Table of densities of states near the Fermi level for crystals of three elements

We calculated the densities of states near the Fermi level of 16 crystals of three elements. The method was PBEsol. The program was SIESTA. The results are collected in the table below. Before these calculations, the structures were relaxed. The method used for that step was PBE. The average atomic mass is given for reference. It follows from the formula of each crystal.

| crystal | mean atomic mass (u) | DOS within 0.2 eV of the Fermi level (states/eV per atom) |
|---|---|---|
| Al4Ni3Pt (P4/mmm) | 60 | 0.40 |
| Pd4SiGe (P-6m2) | 88 | 0.52 |
| Ti2AlC (P6_3/mmc) | 34 | 0.34 |
| W3Si5Ge (Fmm2) | 85 | 0.11 |
| Cu3Ag3Sn2 (Pm) | 94 | 0.28 |
| Hf4CN (Cmmm) | 123 | 0.47 |
| CsNaAu2 (P4/mmm) | 137 | 0.09 |
| TaRuN (P4/nmm) | 99 | 0.75 |
| Ta4WC5 (R-3m) | 97 | 0.40 |
| Ti4CN (Cmmm) | 36 | 0.57 |
| TaNbS5 (Pm) | 62 | 0.58 |
| TaNb2C3 (Amm2) | 67 | 0.83 |
| ZnRuB4 (Pmm2) | 35 | 0.38 |
| AlGaO3 (cubic perovskite) | 29 | 0.45 |
| LaGeSn (I-4m2) | 110 | 0.41 |
| TiVSi4 (Amm2) | 35 | 0.53 |

Next, compare the mean atomic mass with the density of states near the Fermi level. In this table, the two show no clear relation. Which crystal has the highest density of states near the Fermi level? The answer is TaNb2C3, with 0.83 states/eV per atom. The lowest density of states near the Fermi level is found for CsNaAu2, with 0.09 states/eV per atom.